**Densities of states near the Fermi level for a set of crystals of space group P4/mmm that contain bismuth**

For 6 crystals of space group P4/mmm that contain bismuth, the densities of states near the Fermi level were calculated with optB86b-vdW, using VASP, and the results are collected in the following table. Before the values were computed, the structures were relaxed with PBEsol. Unlike the other columns, the mean atomic mass is obtained from the formula alone and was not calculated.

```
crystal    DOS within 0.2 eV of the Fermi level (states/eV per atom)  mean atomic mass (u)
LiBi                                                           0.323                 108.0
Sc2InBiN4                                                      0.131                  58.7
MgPbBi2                                                        0.497                 162.4
GaTlBi2                                                        0.448                 173.0
AlFeBi2O6                                                      0.308                  59.7
Sr2NbBiO6                                                      0.131                  57.3
```

A tendency can be seen in the table: where the mean atomic mass is higher, the density of states near the Fermi level is usually higher too. An exception to this is found in GaTlBi2 and MgPbBi2. The mean atomic mass of GaTlBi2 is higher (173.0 u against 162.4 u), yet its density of states near the Fermi level is lower, at 0.448 states/eV per atom compared with 0.497 states/eV per atom.